Net spin moment per atom and volume per atom of crystals of space group Imm2 that contain iron

Table of net spin moment per atom and volume per atom, calculated with PBE in VASP, covering 7 crystals of space group Imm2 that contain iron.

| crystal | net moment per atom (μB) | volume per atom (Å³) |
|---|---|---|
| LuMn4Al7Fe | 0.00 | 14.6 |
| LuVAl6Fe5 | 0.51 | 14.1 |
| LuMnFe11 | 1.51 | 12.5 |
| YCrFe11 | 1.54 | 12.8 |
| Fe2CoNi2 | 1.63 | 11.2 |
| Fe2Co2Ni | 1.80 | 11.2 |
| Fe2CoNi | 1.81 | 11.3 |

Mean volume per atom: 11.2 Å³ for the 3 crystals that contain nickel, 13.5 Å³ for the rest. The volume per atom broadly runs against the net spin moment per atom: a larger net spin moment per atom usually comes with a smaller volume per atom. Compare Fe2CoNi with Fe2CoNi2: Fe2CoNi has the larger net spin moment per atom (1.81 μB against 1.63 μB) but the larger volume per atom (11.3 Å³ against 11.2 Å³).